On the defect formation energy, outward shift of the neighbours and density of states near the Fermi level of point defects in crystals that contain niobium

r2SCAN calculations in the unnamed plane-wave code give the defect formation energy, outward shift of the neighbours and density of states near the Fermi level shown below for 8 point defects in crystals that contain niobium.

| crystal | crystal structure | defect | defect formation energy (eV) | mean outward shift of neighbours (Å) | DOS within 0.4 eV of the Fermi level (states/eV per atom) |
|---|---|---|---|---|---|
| Hf2Ta3Nb3C8 | Cm | C vacancy (site 5 of 8), cell of 31 atoms | 1.22 | 0.06 | 0.30 |
| NbPS | Immm | S-on-Nb antisite, cell of 30 atoms | 4.68 | 0.09 | 0.33 |
| NbAl6W | P4/mmm | Nb-on-Al antisite (next to 8 Al, 2 Nb and 2 W), cell of 32 atoms | 1.10 | 0.01 | 0.36 |
| TaNbAsP | Imm2 | Ta vacancy, cell of 35 atoms | 4.02 | -0.01 | 0.37 |
| Nb2AsP | Imm2 | As vacancy, +2% biaxial strain in the (001) plane, cell of 35 atoms | 4.26 | 0.02 | 0.38 |
| Nb2AlC | P6_3/mmc | Al vacancy, cell of 31 atoms | 3.34 | -0.01 | 0.43 |
| Nb2CN | Pmm2 | C-on-N antisite, cell of 32 atoms | 2.26 | 0.00 | 0.53 |
| NbW3 | P4/mmm | W vacancy (next to 8 W), cell of 31 atoms | 5.01 | -0.02 | 0.54 |

With 0.09 Å, the S-on-Nb antisite in NbPS tops the table in outward shift of the neighbours. At the bottom is the W vacancy in NbW3, with -0.02 Å. Crystals whose density of states near the Fermi level is higher tend to have a smaller outward shift of the neighbours. Compared with the Ta vacancy in TaNbAsP, the C-on-N antisite in Nb2CN has a higher density of states near the Fermi level (0.53 states/eV per atom, 0.37 states/eV per atom) and still a larger outward shift of the neighbours (0.00 Å, -0.01 Å).